Below are the shear modulus, transverse speed of sound and longitudinal speed of sound of 12 crystals that contain platinum. They were calculated with SevenNet-l3i5. The program was SevenNet 0.13.0. The column for mean atomic mass needs no calculation. It is taken from the chemical formula.

| crystal | shear modulus (GPa) | transverse speed of sound (km/s) | longitudinal speed of sound (km/s) | mean atomic mass (u) |
|---|---|---|---|---|
| Pt4SiGe (Pmc2_1) | 15.72 | 1.0 | 3.4 | 146.84 |
| Pd2Pt2SiGe (Pmmm) | 28.16 | 1.5 | 4.1 | 117.29 |
| Pt2SeS (P4/mmm) | 30.59 | 1.6 | 3.9 | 125.30 |
| Ni3PtAs8 (R-3) | 40.67 | 2.3 | 4.7 | 80.88 |
| Nb6InPt (P-4m2) | 44.76 | 2.1 | 4.9 | 108.42 |
| Fe2Co5NiPt8 (I-42m) | 52.32 | 1.8 | 4.3 | 126.61 |
| Ti2CoCu2Pt2Ru (Pmmm) | 53.04 | 2.1 | 4.8 | 96.62 |
| Cu2PdPt (C2/m) | 56.61 | 2.1 | 4.4 | 107.15 |
| Cu3Pt (Cu3Au type) | 60.15 | 2.2 | 4.5 | 96.43 |
| Ni5Pd2Pt (P4/mmm) | 61.99 | 2.3 | 4.9 | 87.67 |
| FeNiPt2 (P2/m) | 68.69 | 2.1 | 4.7 | 126.17 |
| MnCoPd3Pt3 (P-4m2) | 75.01 | 2.3 | 4.6 | 127.30 |

The shear modulus ranges from 15.72 GPa for Pt4SiGe to 75.01 GPa for MnCoPd3Pt3. The table shows a tendency. The shear modulus mostly grows with the transverse speed of sound. Ni3PtAs8 and FeNiPt2 go against this tendency. The transverse speed of sound of Ni3PtAs8 is higher, at 2.3 km/s against 2.1 km/s. Yet its shear modulus is lower, at 40.67 GPa against 68.69 GPa.

A calculated result does not prove that a crystal can be made. Some of these crystals exist only on paper.